# Crystals of 5 elements: formation energy, Young's modulus and bulk modulus

Each row is one of 10 crystals of 5 elements. The columns give the formation energy, Young's modulus and bulk modulus. These are calculated values, obtained with MACE-MPA-0 in MACE 0.3.16.

```
crystal         structure  formation energy (eV/atom)  Young's modulus (GPa)  bulk modulus (GPa)
Zr3CoRuWSi3            Pm                       -0.78                    229              186.83
Sc2Zn2AlGaO8           Pm                       -2.68                    167              162.79
VPdPt2Si2Ge2           Pm                       -0.45                    150              150.04
BaSrHfSnO6         P4/nmm                       -2.93                    226              147.71
Li2Sc2SiGe3O12         P1                       -2.56                    113              101.40
Sc2AlGa3P3N3           Cm                       -0.80                     93               85.53
Al2GaInAs3P          Amm2                       -0.38                     78               69.31
Cu2HgSnSeS3            Cm                       -0.30                     52               56.04
Mg2Zn2TeSe2S      P-42_1m                       -0.92                     54               48.98
Na12In2CuAgO8        Amm2                       -1.19                     37               35.15
```

Sorting by bulk modulus roughly sorts by Young's modulus too. Crystals with a higher bulk modulus mostly have a higher Young's modulus. The trend does not hold for Sc2Zn2AlGaO8 and BaSrHfSnO6. Bulk modulus: 162.79 GPa for Sc2Zn2AlGaO8, 147.71 GPa for BaSrHfSnO6. Young's modulus: 167 GPa for Sc2Zn2AlGaO8, 226 GPa for BaSrHfSnO6. So Sc2Zn2AlGaO8 has the higher bulk modulus, but its Young's modulus is lower. The 3 crystals that contain silicon have a mean bulk modulus of 146.09 GPa. The others have a mean of 86.50 GPa.